Computed minimum direct gap, ionisation energy and electron affinity for a set of films that contain gallium

The following table gathers calculated values of the minimum direct gap, ionisation energy and electron affinity for 11 films that contain gallium. All of them come from PBE0@PBE calculations carried out in GPAW 26.7.0. These calculations start from structures previously relaxed with PBE.

\begin{tabular}{lrrrrr}
\hline
crystal & crystal structure & film & minimum direct gap (eV) & ionisation energy (eV) & electron affinity (eV) \\
\hline
Al2Ga3As5(100) & Imm2 & 6.1 Å & 1.8 & 5.89 & 4.34 \\
Ga3In2P5(100) & Imm2 & 6.0 Å & 2.1 & 6.11 & 4.21 \\
GaInO3(0001) & R-3 & 9.5 Å & 3.9 & 7.98 & 4.06 \\
AlGaInN3(11-20) & P3m1 & 9.9 Å & 2.6 & 6.50 & 3.89 \\
GaN(110) & zinc blende & 11.3 Å & 3.3 & 6.97 & 3.71 \\
Al4GaAs2P3(100) & Imm2 & 7.9 Å & 2.7 & 6.31 & 3.65 \\
GaAlAs2(100) & C2 & 20.3 Å & 2.3 & 5.86 & 3.60 \\
Al2GaInN4(010) & Cm & 8.1 Å & 3.2 & 6.67 & 3.45 \\
GaInP2(11-20) & R3m & 8.1 Å & 2.8 & 6.05 & 3.33 \\
GaAlSb2(11-20) & P3m1 & 4.4 Å & 2.7 & 5.90 & 3.21 \\
GaAlN2(11-20) & P3m1 & 7.9 Å & 4.0 & 6.95 & 2.95 \\
\hline
\end{tabular}

As a rule, crystals with a larger minimum direct gap also tend to have a higher ionisation energy, though the tendency is not strict. One exception is GaInP2(11-20): its minimum direct gap of 2.8 eV is larger than that of AlGaInN3(11-20) (2.6 eV), but its ionisation energy, 6.05 eV, is lower than the 6.50 eV of AlGaInN3(11-20). If we separate out the 3 crystals that contain arsenic, their mean minimum direct gap comes to 2.3 eV, while the rest average 3.1 eV.